Point defects in crystals that contain arsenic: maximum atomic spin moment and maximum gap near the Fermi level

The 9 point defects in crystals that contain arsenic in the following table were each treated with HSEsol in VASP, and the table shows the calculated maximum atomic spin moment and maximum gap near the Fermi level. The geometries come from an earlier relaxation with PBEsol.

| crystal | crystal structure | defect | max. spin moment of an atom (μB) | max. gap near the Fermi level (eV) |
|---|---|---|---|---|
| AlAs | wurtzite | H interstitial, cell of 37 atoms | 0.1 | 2.0 |
| MoAsBr | – | Se-doped, sheet, cell of 36 atoms | 0.1 | 0.9 |
| Al3Tl3SbAs2P3 | P31m | Tl vacancy (next to 3 P and 1 Sb), cell of 35 atoms | 0.3 | 0.3 |
| CsY2AsC | P4mm | P-doped, cell of 30 atoms | 0.1 | 0.8 |
| Al2AsP | P3m1 | H interstitial, cell of 37 atoms | 0.1 | 2.2 |
| TiAsCl | – | Cl vacancy, sheet, cell of 35 atoms | 0.1 | 0.7 |
| InAs | wurtzite | O-doped, −2% biaxial strain in the (0001) plane, cell of 36 atoms | 0.0 | 0.3 |
| KNaMg2As2 | P4mm | K vacancy, cell of 23 atoms | 0.1 | 1.5 |
| In2AsP | P3m1 | P-on-In antisite (next to 1 As and 3 P), cell of 36 atoms | 0.0 | 0.7 |

No clear trend links the maximum gap near the Fermi level to the maximum atomic spin moment in these results. Averaged over the 3 crystals that contain aluminium, the maximum gap near the Fermi level is 1.5 eV. The remaining crystals average 0.8 eV.